The longitudinal speed of sound, volume per atom and shear modulus of crystals of space group Cmcm

For 15 crystals of space group Cmcm, the following table gives the longitudinal speed of sound, volume per atom and shear modulus as calculated with PET-MAD-S 1.6 in UPET. We take the mean atomic mass directly from the formula rather than from the calculations.

```
crystal   mean atomic mass (u)  longitudinal speed of sound (km/s)  volume per atom (Å³)  shear modulus (GPa)
MgZnHF3                     25                                 6.2                  10.7                   44
NaMgF3                      21                                 6.2                  10.9                   38
Cd2SnF6                     51                                 4.7                  14.0                   27
Ti3Ru                       61                                 5.9                  15.7                   60
BaSO4                       39                                 4.3                  16.9                   16
Hf3AlC                     115                                 4.7                  17.2                   88
Ca2AuC                      72                                 3.8                  20.9                   21
CsNaCl2                     57                                 3.3                  30.7                   10
TlCl                       120                                 2.1                  30.8                    7
CsYZnTe3                   112                                 2.8                  36.6                   13
TlCdI3                     139                                 2.2                  37.2                    9
TlGeI3                     132                                 2.3                  37.3                   10
InPbI3                     141                                 2.1                  41.6                    5
Cs2LiBi                    120                                 2.0                  46.2                    6
CsPbI3                     144                                 2.2                  46.6                    7
```

The mean longitudinal speed of sound is 5.7 km/s among the 3 crystals that contain fluorine and 3.1 km/s among the others. The longitudinal speed of sound and the shear modulus largely go together: a higher longitudinal speed of sound usually comes with a higher shear modulus. The tendency does not hold for NaMgF3 and Hf3AlC. With 6.2 km/s against 4.7 km/s, NaMgF3 has the higher longitudinal speed of sound, yet its shear modulus is lower: 38 GPa against 88 GPa.